For 17 crystals of space group C2/c that contain tin, the band gaps were computed at the r2SCAN level with VASP. The values are given in the table. The column for mean atomic mass followed from the composition alone and did not depend on the calculations.

<table>
<tr><th>crystal</th><th>mean atomic mass (u)</th><th>band gap (eV)</th></tr>
<tr><td>Cu6Sn5</td><td>88.62</td><td>0.00</td></tr>
<tr><td>Sn3TeSe2</td><td>106.95</td><td>0.00</td></tr>
<tr><td>Ga2Co3GeSn</td><td>72.51</td><td>0.00</td></tr>
<tr><td>In2AuSn2</td><td>132.81</td><td>0.00</td></tr>
<tr><td>CuSi2SnO6</td><td>33.44</td><td>0.50</td></tr>
<tr><td>HfPt2SnS8</td><td>78.65</td><td>1.09</td></tr>
<tr><td>HfSnS4</td><td>70.91</td><td>1.21</td></tr>
<tr><td>K2Sn2Se5</td><td>78.94</td><td>1.27</td></tr>
<tr><td>NaFeSn2O6</td><td>41.22</td><td>1.56</td></tr>
<tr><td>SnO2</td><td>50.24</td><td>1.77</td></tr>
<tr><td>CaSn2O5</td><td>44.69</td><td>2.24</td></tr>
<tr><td>SiGe2SnO8</td><td>35.00</td><td>2.63</td></tr>
<tr><td>Ge2SnO6</td><td>40.00</td><td>3.04</td></tr>
<tr><td>CdSi2SnO6</td><td>38.33</td><td>3.41</td></tr>
<tr><td>ZnSi2SnO6</td><td>33.63</td><td>3.60</td></tr>
<tr><td>MgSi2SnO6</td><td>29.52</td><td>3.64</td></tr>
<tr><td>Si2SnO6</td><td>30.10</td><td>4.10</td></tr>
</table>

A higher mean atomic mass was, as a rule, accompanied by a smaller band gap. The comparison of CaSn2O5 with CuSi2SnO6 ran counter to this: a mean atomic mass of 44.69 u against 33.44 u came with a band gap of 2.24 eV against 0.50 eV, so the band gap of CaSn2O5 was larger.